Substitution energy and change in volume per atom of bismuth-doped crystals

Take 13 bismuth-doped crystals. Their substitution energy and change in volume per atom were worked out with PET-OMat-S+D3(BJ) in UPET, and that is what the table shows.

```json
[
  {"crystal": "Rb2MnS2", "crystal structure": "Ibam", "defect": "Bi-doped, cell of 30 atoms", "substitution energy (eV)": 1.964, "change in volume (%)": 4.30},
  {"crystal": "Mg8SiGe3", "crystal structure": "Pm-3m", "defect": "Bi-doped, cell of 24 atoms", "substitution energy (eV)": 0.817, "change in volume (%)": 3.85},
  {"crystal": "SiC", "crystal structure": "P6_3mc", "defect": "Bi-doped, cell of 32 atoms", "substitution energy (eV)": 5.498, "change in volume (%)": 3.84},
  {"crystal": "WS2", "crystal structure": "P6_3/mmc", "defect": "Bi-doped, cell of 24 atoms", "substitution energy (eV)": 2.515, "change in volume (%)": 3.21},
  {"crystal": "WSeS", "crystal structure": "C2/m", "defect": "Bi-doped, cell of 24 atoms", "substitution energy (eV)": 1.943, "change in volume (%)": 2.42},
  {"crystal": "MoS2", "crystal structure": "P6_3/mmc", "defect": "Bi-doped, +3.6% biaxial strain in the (0001) plane, cell of 24 atoms", "substitution energy (eV)": 1.903, "change in volume (%)": 2.20},
  {"crystal": "GaSe", "crystal structure": "R3m", "defect": "Bi-doped, cell of 28 atoms", "substitution energy (eV)": 1.995, "change in volume (%)": 2.08},
  {"crystal": "As2Te3", "crystal structure": "R-3m", "defect": "Bi-doped, cell of 35 atoms", "substitution energy (eV)": -0.216, "change in volume (%)": 1.80},
  {"crystal": "ZnSnP2", "crystal structure": "I-42d", "defect": "Bi-doped, cell of 32 atoms", "substitution energy (eV)": 1.504, "change in volume (%)": 1.12},
  {"crystal": "CaLiSb", "crystal structure": "P4/nmm", "defect": "Bi-doped, +1% biaxial strain in the (001) plane, cell of 24 atoms", "substitution energy (eV)": 0.442, "change in volume (%)": 0.54},
  {"crystal": "Cd2HgTe2S", "crystal structure": "P3m1", "defect": "Bi-doped, cell of 24 atoms", "substitution energy (eV)": 1.212, "change in volume (%)": 0.42},
  {"crystal": "SiPbC2", "crystal structure": "R3m", "defect": "Bi-doped, −1% biaxial strain in the (0001) plane, cell of 28 atoms", "substitution energy (eV)": 0.311, "change in volume (%)": 0.27},
  {"crystal": "Se", "crystal structure": "P3_121", "defect": "Bi-doped, cell of 27 atoms", "substitution energy (eV)": -0.022, "change in volume (%)": -0.03}
]
```

There is a tendency here: where the substitution energy is higher, the change in volume per atom is usually larger too. Compare Bi-doped GaSe with Bi-doped Mg8SiGe3. The substitution energy is higher for Bi-doped GaSe (1.995 eV against 0.817 eV), but the change in volume per atom of Bi-doped GaSe is smaller (2.08 % against 3.85 %).

The defects here are neutral, and their energies are for atoms exchanged with the pure elements.